## Crystals of three elements: density, mean nearest-neighbour distance and density of states near the Fermi level

VASP 6.6.1 calculations with PBEsol gave the density, mean nearest-neighbour distance and density of states near the Fermi level of the 15 crystals of three elements set out in the table. The column of mean atomic mass comes from the chemical formula, not from the calculations.

| crystal | structure | mean atomic mass (u) | density (g/cm³) | mean nearest-neighbour distance (Å) | DOS within 0.2 eV of the Fermi level (states/eV per atom) |
|---|---|---|---|---|---|
| MgFeO3 | R-3 | 25.6 | 4.53 | 1.8975 | 0.6 |
| Ti2NbC3 | P-3m1 | 37.4 | 6.04 | 2.1683 | 0.3 |
| Mn4Al5Ni | P4/mmm | 41.3 | 5.49 | 2.5423 | 0.5 |
| ZrVSi2 | P2_1/m | 49.6 | 5.42 | 2.4963 | 0.6 |
| TiCo2Ni | P4/mmm | 56.1 | 8.36 | 2.5057 | 1.0 |
| Fe3Co2Ni | P4/mmm | 57.3 | 8.69 | 2.4191 | 1.1 |
| GaBAs2 | P3m1 | 57.6 | 5.34 | 2.2002 | 0.1 |
| VCo2Ge | Heusler | 60.4 | 8.70 | 2.4641 | 1.2 |
| Sr5Zn4Al | P4/mmm | 72.7 | 4.27 | 3.3119 | 0.7 |
| BaCu2As2 | I4/mmm | 82.9 | 6.88 | 2.6364 | 0.4 |
| NbWSi2 | R-3m | 83.2 | 8.64 | 2.5032 | 0.7 |
| CuAgRu | P3m1 | 90.8 | 10.90 | 2.6150 | 0.9 |
| Nb6GaIn | Pm-3 | 92.7 | 8.82 | 2.6152 | 1.4 |
| TaNbSi | Fmmm | 100.6 | 10.51 | 2.5928 | 0.6 |
| Al3CoIr4 | P3m1 | 113.6 | 13.93 | 2.5318 | 0.6 |

On the whole, crystals with a higher density also have a higher mean atomic mass. The tendency is not without exceptions. Ti2NbC3 goes against this: its density is higher than that of Sr5Zn4Al (6.04 g/cm³ against 4.27 g/cm³), yet its mean atomic mass is lower (37.4 u against 72.7 u). Volume per atom explains it: 28.272 Å³ for Sr5Zn4Al and 10.289 Å³ for Ti2NbC3. That difference outweighs the heavier atoms of Sr5Zn4Al, so Sr5Zn4Al ends up the less dense of the two. Another pair that goes against the trend is Fe3Co2Ni and BaCu2As2. The density of Fe3Co2Ni is higher (8.69 g/cm³ vs 6.88 g/cm³), but its mean atomic mass of 57.3 u is lower than the 82.9 u of BaCu2As2. BaCu2As2 is less dense than Fe3Co2Ni despite its heavier atoms, because they take up more room (19.993 Å³ per atom against 10.964 Å³). Fe3Co2Ni and Nb6GaIn have almost the same density (8.69 g/cm³ and 8.82 g/cm³), yet their values of mean atomic mass differ clearly: 57.3 u against 92.7 u. Splitting the table, the 4 crystals that contain cobalt average 9.92 g/cm³ in density, and the rest average 6.99 g/cm³. Of the crystals listed, Al3CoIr4 has the highest density, at 13.93 g/cm³, whilst Sr5Zn4Al has the lowest, at 4.27 g/cm³.